Below are 17 films that contain silicon with their work function and mean nearest-neighbour distance. We computed them with LDA, using VASP 6.6.1.

| crystal | crystal structure | film | work function (eV) | mean nearest-neighbour distance (Å) |
|---|---|---|---|---|
| SrSi(100) | Cmcm | 7.1 Å | 3.48 | 2.794 |
| Hf2Si(101) | I4/mcm | 4.0 Å | 3.89 | 2.676 |
| ZrTiSi4(001) | – | 8 Å, Zr at the surface | 3.69 | 2.536 |
| Mg2PtSi(10-10) | P6_3/mmc | 7.4 Å | 3.84 | 2.520 |
| WSi2(001) | I4/mmm | 3.9 Å | 4.64 | 2.503 |
| WMo2Si6(001) | C222 | 13.1 Å | 4.47 | 2.496 |
| TiSi2(001) | – | 8 Å, Ti at the surface | 3.98 | 2.495 |
| W2MoSi6(001) | C222 | 13.1 Å | 4.48 | 2.494 |
| La2NiSi3(11-20) | P-6m2 | 4.0 Å | 4.01 | 2.454 |
| PdSi(001) | Pnma | 12.1 Å | 4.78 | 2.406 |
| MnSiSb2(11-20) | P3m1 | 5.9 Å | 4.69 | 2.402 |
| PdPtSi2(100) | Pmn2_1 | 5.3 Å | 4.96 | 2.370 |
| CoNi2Si6(100) | Immm | 7.5 Å | 5.14 | 2.290 |
| CoSi2(111) | fluorite | 9.2 Å | 5.34 | 2.276 |
| Co2PdSi6(10-11) | P-3m1 | 6.2 Å | 5.20 | 2.275 |
| Co2NiSi6(11-20) | P-3m1 | 5.6 Å | 5.08 | 2.269 |
| AlNi4Si3(100) | – | 10 Å, Al at the surface | 4.31 | 2.260 |

Of all crystals here, CoSi2(111) has the largest work function (5.34 eV) and SrSi(100) the smallest work function (3.48 eV). In most cases, the crystal with the larger work function has the smaller mean nearest-neighbour distance.

The trend fails for PdSi(001) and AlNi4Si3(100). PdSi(001) has the larger work function of the two, 4.78 eV against 4.31 eV. Still, its mean nearest-neighbour distance is larger, at 2.406 Å against 2.260 Å. Crystals that contain cobalt (4 of them) average 5.19 eV in work function, the rest 4.25 eV.